# A survey of crystals with the zinc-blende structure: computed mean nearest-neighbour distance and band gap

Calculations with VASP 6.6.1 at the MS2 level supply the mean nearest-neighbour distance and band gap of the 9 crystals with the zinc-blende structure assembled in the table. The mean atomic mass requires no calculation, since it is fixed by the formula of each crystal.

```
crystal,mean nearest-neighbour distance (Å),mean atomic mass (u),band gap (eV)
AlN,1.89,20,3.658
BeS,2.10,21,3.628
AlP,2.37,29,1.985
GaN,1.93,42,1.892
ScAs,2.65,60,1.800
AlSb,2.67,74,1.506
GaSb,2.65,96,0.372
NbC,2.09,52,0.000
InSb,2.82,118,0.000
```

At one end of the range of mean nearest-neighbour distances stands InSb with 2.82 Å, at the other AlN with 1.89 Å. On the whole, the mean atomic mass and the mean nearest-neighbour distance rise together: where the mean atomic mass is higher, the mean nearest-neighbour distance is usually larger too. A counterexample is provided by GaN, whose mean atomic mass is higher than that of BeS (42 u against 21 u) while its mean nearest-neighbour distance is smaller (1.93 Å against 2.10 Å). A similar exception appears for NbC and AlP. Here NbC shows the higher mean atomic mass (52 u versus 29 u), and yet the mean nearest-neighbour distance of NbC, 2.09 Å, is smaller than the 2.37 Å obtained for AlP. In the sequence AlSb 2.67 Å, GaSb 2.65 Å, InSb 2.82 Å, which differs only in one element taken from successive rows of a group, the mean nearest-neighbour distance goes up at some steps and down at others.